This table contains 8 crystals of four elements. Their minimum direct gaps were computed in VASP with HSEsol. Relaxation of the crystal structures was carried out earlier with PBE+D3(BJ). The mean atomic mass is included for reference and follows from the formula rather than from the calculations.

```json
[
  {"crystal": "AgSbBr2F2", "structure": "Pmn2_1", "minimum direct gap (eV)": 3.0, "mean atomic mass (u)": 71.2},
  {"crystal": "HfTiAs2Br2", "structure": "Pm", "minimum direct gap (eV)": 1.7, "mean atomic mass (u)": 89.3},
  {"crystal": "HfTiBr5Cl3", "structure": "P1", "minimum direct gap (eV)": 2.9, "mean atomic mass (u)": 73.2},
  {"crystal": "Al2PBrCl2", "structure": "P2/m", "minimum direct gap (eV)": 2.7, "mean atomic mass (u)": 39.3},
  {"crystal": "HgPbTeSe", "structure": "P6_3mc", "minimum direct gap (eV)": 1.0, "mean atomic mass (u)": 153.6},
  {"crystal": "GaInSeS", "structure": "P-3m1", "minimum direct gap (eV)": 1.4, "mean atomic mass (u)": 73.9},
  {"crystal": "HfPtSe3S", "structure": "Cm", "minimum direct gap (eV)": 1.5, "mean atomic mass (u)": 107.1},
  {"crystal": "Cd2SbPS6", "structure": "Cm", "minimum direct gap (eV)": 2.4, "mean atomic mass (u)": 57.0}
]
```

The minimum direct gap ranges from 1.0 eV for HgPbTeSe to 3.0 eV for AgSbBr2F2. Where the minimum direct gap is larger, the mean atomic mass is mostly lower. One exception is given by AgSbBr2F2, whose minimum direct gap (3.0 eV) is larger than that of Al2PBrCl2 (2.7 eV) while its mean atomic mass (71.2 u) is higher than that of Al2PBrCl2 (39.3 u). Averaged over the 3 crystals that contain selenium, the minimum direct gap is 1.3 eV, while the remaining crystals average 2.5 eV.

These calculations do not establish that all of the crystals can be made. Some of them exist only on paper.